Calculated maximum zone-centre phonon frequencies without LO shift for 9 crystals that contain barium are tabulated here. Method: SevenNet-0, program: SevenNet. Unlike the other columns, the mean atomic mass needs no calculation: the formula fixes it.

| crystal | structure | mean atomic mass (u) | max. phonon at Γ, no LO shift (cm⁻¹) |
|---|---|---|---|
| Ba2ScBiO6 | P4/mmm | 62.46 | 528.11 |
| BaAl2SnO6 | Imm2 | 40.60 | 749.04 |
| Ba2SrTi3O9 | P4mm | 43.32 | 810.29 |
| Ba2LiSbO4 | P4/mmm | 58.42 | 568.71 |
| BaCrSb2 | I4/mmm | 108.21 | 194.72 |
| BaIn2AuGe | I4mm | 127.31 | 132.15 |
| BaTiO2 | R3m | 54.30 | 584.87 |
| BaCa | CsCl type | 88.70 | 95.39 |
| Ba2BiSbS6 | C2/m | 79.78 | 307.56 |

The maximum zone-centre phonon frequency without LO shift spans 95.39 cm⁻¹ (BaCa) to 810.29 cm⁻¹ (Ba2SrTi3O9). In most cases a higher mean atomic mass comes with a lower maximum zone-centre phonon frequency without LO shift. Ba2SrTi3O9 and BaAl2SnO6 run against this: Ba2SrTi3O9 has the higher mean atomic mass (43.32 u against 40.60 u), yet its maximum zone-centre phonon frequency without LO shift is higher, 810.29 cm⁻¹ against 749.04 cm⁻¹. Averaged over the 5 crystals that contain oxygen, the maximum zone-centre phonon frequency without LO shift is 648.20 cm⁻¹, against 182.46 cm⁻¹ for the remaining ones.

These calculations do not show whether all of these crystals can be made, and some exist only on paper.